Here are maximum atomic spin moment and gap between filled and empty levels of 9 point defects in crystals that contain lithium. Every number comes from an r2SCAN+rVV10 calculation in VASP 6.6.1. The structures had been relaxed with r2SCAN beforehand.

```
crystal,crystal structure,defect,max. spin moment of an atom (μB),gap between filled and empty levels (eV)
LiBr,wurtzite,"Br interstitial, cell of 37 atoms",0.35,1.0
LiNbO3,R3c,"Zn-doped, cell of 40 atoms",0.71,0.7
RbLiSe,P4/nmm,"Pt-doped, cell of 24 atoms",0.56,0.3
Li3TaO4,I-43m,"Mg-doped, cell of 32 atoms",0.32,0.1
LiIO3,P6_3,"Cd-doped, cell of 30 atoms",0.06,0.0
Li2MnN2,P-3m1,12.5% C,2.98,0.0
Li14P2N6O3,P-3,"Li vacancy (9-fold site), cell of 24 atoms",0.15,0.0
Li3ClO,Pm-3m,"N-doped, cell of 40 atoms",0.56,0.0
Li6PBrO5,F-43m,"P vacancy, cell of 51 atoms",1.03,0.0
```

The maximum atomic spin moment of Li2MnN2 with 12.5% C is the largest in the set (2.98 μB), and that of Cd-doped LiIO3 is the smallest (0.06 μB). In this set, maximum atomic spin moment does not follow gap between filled and empty levels in any clear way.